Distance to the site's neighbours and change in volume per atom for a set of gallium-doped crystals

The table below lists the distance to the site's neighbours and change in volume per atom of 6 gallium-doped crystals, calculated with SevenNet-0 in SevenNet 0.13.0.

| crystal | crystal structure | defect | mean distance to neighbours (Å) | change in volume (%) |
|---|---|---|---|---|
| HfSiO4 | F-43m | Ga-doped, cell of 24 atoms | 1.83 | 5.0 |
| Si3Ge3N8 | Cc | Ga-doped, cell of 28 atoms | 1.89 | 1.1 |
| MgZnSe2 | R3m | Ga-doped, cell of 28 atoms | 2.50 | 0.3 |
| AlPd | P2_13 | Ga-doped, cell of 32 atoms | 2.65 | 0.2 |
| Zr2InC | P6_3/mmc | Ga-doped, cell of 32 atoms | 3.25 | -0.8 |
| InN | zinc blende | Ga-doped, cell of 32 atoms | 2.01 | -1.8 |

Crystals with a larger change in volume per atom mostly have a smaller distance to the site's neighbours, though not in every case. One exception: Ga-doped AlPd has the larger change in volume per atom (0.2 % against -1.8 % for Ga-doped InN), yet its distance to the site's neighbours (2.65 Å) is larger than that of Ga-doped InN (2.01 Å). Of all entries, Ga-doped HfSiO4 has the largest change in volume per atom at 5.0 %, while Ga-doped InN has the smallest at -1.8 %.